# Effective hole mass and formation energy of crystals that contain tellurium

For 9 crystals that contain tellurium, the table gives the effective hole mass and formation energy. These values come from calculations with PBEsol, carried out in CP2K.

```json
[
  {"crystal": "Cs2TeBr6", "structure": "Fm-3m", "hole mass (mₑ)": 1.539, "formation energy (eV/atom)": -1.281},
  {"crystal": "Y2Ge2Te5", "structure": "P-3m1", "hole mass (mₑ)": 0.499, "formation energy (eV/atom)": -0.772},
  {"crystal": "LiAlTe2", "structure": "I-42d", "hole mass (mₑ)": 0.401, "formation energy (eV/atom)": -0.639},
  {"crystal": "Zn4Te2SeS", "structure": "Amm2", "hole mass (mₑ)": 0.191, "formation energy (eV/atom)": -0.511},
  {"crystal": "NaLiIn2Te4", "structure": "I422", "hole mass (mₑ)": 0.424, "formation energy (eV/atom)": -0.500},
  {"crystal": "PbTe", "structure": "rock salt", "hole mass (mₑ)": 0.081, "formation energy (eV/atom)": -0.485},
  {"crystal": "LiSbTe2", "structure": "Fd-3m", "hole mass (mₑ)": 0.372, "formation energy (eV/atom)": -0.462},
  {"crystal": "Cd3Te2Se", "structure": "Imm2", "hole mass (mₑ)": 0.112, "formation energy (eV/atom)": -0.411},
  {"crystal": "CdPbTe2", "structure": "P3m1", "hole mass (mₑ)": 0.377, "formation energy (eV/atom)": -0.333}
]
```

- There is an inverse tendency here: a higher formation energy usually comes with a smaller effective hole mass.
- CdPbTe2 does not fit this tendency: its formation energy is higher than that of PbTe (-0.333 eV/atom against -0.485 eV/atom), yet its effective hole mass is larger (0.377 mₑ against 0.081 mₑ).
- The highest formation energy in the table belongs to CdPbTe2, at -0.333 eV/atom, and the lowest to Cs2TeBr6, at -1.281 eV/atom.